Below are 8 crystals that contain oxygen. The Fermi velocities in the table come from optB86b-vdW calculations run in VASP 6.6.1. Unlike the other columns, the mean atomic mass comes from the formula, not from the calculations.

| crystal | structure | mean Fermi velocity (×10⁵ m/s) | mean atomic mass (u) |
|---|---|---|---|
| CoO | rock salt | 1.3 | 37 |
| TcO2 | fluorite | 1.7 | 43 |
| CdCuO2 | R3m | 1.9 | 52 |
| CdO | rock salt | 2.2 | 64 |
| CoPtO2 | R-3m | 5.3 | 72 |
| CoPtSeO | R3m | 2.8 | 87 |
| CuPtSeO | R3m | 3.8 | 88 |
| ZnPtSeO | R3m | 5.3 | 89 |

There is a tendency for the Fermi velocity to be higher where the mean atomic mass is higher. CuPtSeO and CoPtO2 go against this: the mean atomic mass of CuPtSeO is higher (88 u against 72 u), yet its Fermi velocity is lower (3.8 ×10⁵ m/s against 5.3 ×10⁵ m/s). For the 4 crystals that contain platinum, the mean Fermi velocity comes to 4.3 ×10⁵ m/s, compared with 1.8 ×10⁵ m/s for all other entries.